The table below lists the ionisation energy, band gap and electron affinity of 7 films that contain oxygen, calculated with BLYP in VASP. The crystal structures had been relaxed beforehand with PBE, a different method from the one used here.

| crystal | crystal structure | film | ionisation energy (eV) | band gap (eV) | electron affinity (eV) |
|---|---|---|---|---|---|
| ZrO2(100) | Pca2_1 | 10.6 Å | 7.0 | 3.74 | 3.2 |
| MgZnO2(11-20) | P3m1 | 6.6 Å | 5.7 | 2.27 | 3.4 |
| CO2(001) | P4_12_12 | 9.9 Å | 9.1 | 5.57 | 3.5 |
| SiO2(0001) | P3_121 | 5.5 Å | 8.2 | 3.35 | 4.8 |
| AgReO4(001) | I4_1/a | 8.7 Å | 7.4 | 2.36 | 5.0 |
| In2Ge2O7(110) | C2/m | 15.9 Å | 7.3 | 1.46 | 5.8 |
| HfGeO4(100) | Cmmm | 16.5 Å | 7.6 | 0.94 | 6.7 |

A larger band gap mostly goes together with a smaller electron affinity in this table. A counterexample is given by SiO2(0001) and MgZnO2(11-20). Although SiO2(0001) has the larger band gap (3.35 eV against 2.27 eV), a larger electron affinity is obtained for it (4.8 eV against 3.4 eV). In terms of band gap, CO2(001) comes out on top with 5.57 eV, and HfGeO4(100) at the bottom with 0.94 eV.